Change in volume per atom, substitution energy, distance to the site's neighbours and maximum gap near the Fermi level for silicon-doped crystals

The table lists the change in volume per atom, substitution energy, distance to the site's neighbours and maximum gap near the Fermi level of 10 silicon-doped crystals, calculated with r2SCAN in the unnamed code.

| crystal | crystal structure | defect | change in volume (%) | substitution energy (eV) | mean distance to neighbours (Å) | max. gap near the Fermi level (eV) |
|---|---|---|---|---|---|---|
| NbInO4 | P2/c | Si-doped, cell of 24 atoms | -5.7 | 0.210 | 1.8583 | 3.2 |
| Cu2HgGeS4 | Pmn2_1 | Si-doped, cell of 32 atoms | -0.9 | -0.927 | 2.1526 | 0.5 |
| GeS2 | Fdd2 | Si-doped, cell of 36 atoms | -0.2 | -1.018 | 2.1413 | 2.8 |
| Sc2Ge2O7 | C2/m | Si-doped, cell of 33 atoms | -1.5 | -3.660 | 1.6360 | 5.1 |
| AlGa2N3 | P6_3mc | Si-doped, cell of 36 atoms | 0.0 | 0.893 | 1.7752 | 2.6 |
| In2Ge2O7 | C2/m | Si-doped, cell of 33 atoms | -1.6 | -3.631 | 1.6359 | 2.9 |
| ZrO2 | P2_1/c | Si-doped, cell of 24 atoms | 3.0 | 9.696 | 2.2877 | 2.0 |
| Zn3Al2SnO8 | Cm | Si-doped, cell of 28 atoms | 0.5 | 2.854 | 1.7547 | 2.0 |
| ScZnAlO4 | R3m | Si-doped, cell of 28 atoms | 0.5 | 3.661 | 1.7547 | 3.6 |
| Al2GaInN4 | Cm | Si-doped, cell of 32 atoms | 0.3 | 2.336 | 1.7989 | 1.8 |

Across the table the change in volume per atom ranges from -5.7 % for Si-doped NbInO4 to 3.0 % for Si-doped ZrO2. The substitution energy mostly follows the change in volume per atom. A crystal whose change in volume per atom is larger usually also has a higher substitution energy. Compare Si-doped GeS2 and Si-doped NbInO4: the change in volume per atom of Si-doped GeS2 is larger (-0.2 % against -5.7 %), while its substitution energy of -1.018 eV is lower than the 0.210 eV of Si-doped NbInO4. Crystals that contain indium (3 of them) average -2.3 % in change in volume per atom, compared with 0.2 % for the remaining entries. The pure elements serve as the reservoir for added or removed atoms, and all defects are neutral.